Point defects in crystals that contain bismuth: defect formation energy, outward shift of the neighbours and maximum shift of a host atom

This table covers 7 point defects in crystals that contain bismuth. Its columns give the defect formation energy, outward shift of the neighbours and maximum shift of a host atom, computed with SevenNet-0 using SevenNet.

| crystal | crystal structure | defect | defect formation energy (eV) | mean outward shift of neighbours (Å) | max. shift of a host atom (Å) |
|---|---|---|---|---|---|
| Bi2Sb2Te5Se | Cm | Sb vacancy (site 2 of 2), cell of 29 atoms | 0.8 | 0.14 | 0.288 |
| BiSb3Te3S3 | – | S-on-Te antisite (site 1 of 3), sheet, cell of 20 atoms | -0.1 | -0.02 | 0.084 |
| InBi2SbTe6 | – | Te vacancy (next to 3 Bi, 1 In and 2 Sb), sheet, cell of 19 atoms | 0.9 | 0.02 | 0.194 |
| Na2NbBiO6 | R3 | Na vacancy (site 1 of 2), cell of 29 atoms | 3.9 | 0.09 | 0.120 |
| Li2NbBiO6 | R3 | Bi vacancy, cell of 39 atoms | 4.9 | 0.48 | 0.933 |
| LaBi2IO4 | P4/mmm | I-on-Bi antisite, cell of 32 atoms | 2.8 | 0.09 | 0.096 |
| BaBiO3 | C2/m | Bi vacancy (site 1 of 2), cell of 29 atoms | 4.0 | 0.13 | 0.321 |

The Bi vacancy in Li2NbBiO6 has the largest outward shift of the neighbours here, 0.48 Å. The S-on-Te antisite in BiSb3Te3S3 has the smallest, -0.02 Å. Now compare the outward shift of the neighbours with the maximum shift of a host atom. Crystals whose outward shift of the neighbours is larger mostly have a larger maximum shift of a host atom too. This is a tendency, not a strict rule. The I-on-Bi antisite in LaBi2IO4 and the Te vacancy in InBi2SbTe6 break the pattern. The outward shift of the neighbours of the I-on-Bi antisite in LaBi2IO4 is larger: 0.09 Å against 0.02 Å. But its maximum shift of a host atom is smaller: 0.096 Å against 0.194 Å. 3 of the crystals contain tellurium. Their average outward shift of the neighbours comes to 0.05 Å. The other crystals average 0.20 Å.

All defects are taken as neutral. The energies refer to atoms exchanged with the pure elements.